## Values of gap between filled and empty levels and maximum atomic spin moment for point defects in crystals that contain indium

The table lists gap between filled and empty levels and maximum atomic spin moment for 9 point defects in crystals that contain indium. All values were calculated with PBE0 in VASP 6.6.1. All calculations start from structures relaxed with PBEsol.

```
crystal     crystal structure                                      defect  gap between filled and empty levels (eV)  max. spin moment of an atom (μB)
ScIn2Cu3O6               C2/m            H interstitial, cell of 37 atoms                                     2.340                               0.2
TaInO4                   P2/c         In-on-Ta antisite, cell of 24 atoms                                     1.582                               0.7
ScGaIn2N4                P3m1  In vacancy (site 1 of 2), cell of 31 atoms                                     0.983                               0.6
GaInSb2                  P3m1         Sb-on-In antisite, cell of 36 atoms                                     0.426                               0.1
InSb                 wurtzite                   O-doped, cell of 36 atoms                                     0.342                               0.0
GaInO3                     R3                                      25% Zn                                     0.000                               0.2
Ga3InN4                  P3m1                                    8.33% Mn                                     0.000                               3.9
ScInCu2O4               P-3m1                In vacancy, cell of 31 atoms                                     0.000                               0.3
CaIn2O4                spinel                  Ag-doped, cell of 28 atoms                                     0.000                               0.3
```

The maximum atomic spin moment does not follow the gap between filled and empty levels in any clear way. Averaged over the 3 crystals that contain scandium, the gap between filled and empty levels is 1.108 eV. For the others it is 0.392 eV.